For 10 crystals of space group P6/mmm that contain zinc, the formation energy, density and volume per atom below were calculated with PBEsol in GPAW 26.7.0. The mean atomic mass is not a calculated result but follows from the formula.

```
crystal  formation energy (eV/atom)  density (g/cm³)  volume per atom (Å³)  mean atomic mass (u)
ZnBi2                         0.260            9.726                27.506                   161
NaZn2                         0.097            4.749                17.919                    51
YZn5                         -0.317            7.120                16.161                    69
LaZn2                        -0.318            6.962                21.441                    90
CeZn5                        -0.238            7.737                16.706                    78
CeZn2                        -0.247            7.892                18.998                    90
KZn9Co2                       0.101            6.080                16.966                    62
CaZn2                        -0.241            4.547                20.798                    57
LaZn5                        -0.307            7.429                17.352                    78
ZnCo                          0.128            7.443                13.867                    62
```

The mean atomic mass tends to be higher where the density is higher. One exception: ZnCo has a higher density than LaZn2 (7.443 g/cm³ against 6.962 g/cm³), while its mean atomic mass is lower (62 u against 90 u). LaZn2 has heavier atoms than ZnCo but is still less dense. The cause is the larger room each atom of LaZn2 takes up, 21.441 Å³ compared with 13.867 Å³. The density is highest for ZnBi2 (9.726 g/cm³) and lowest for CaZn2 (4.547 g/cm³).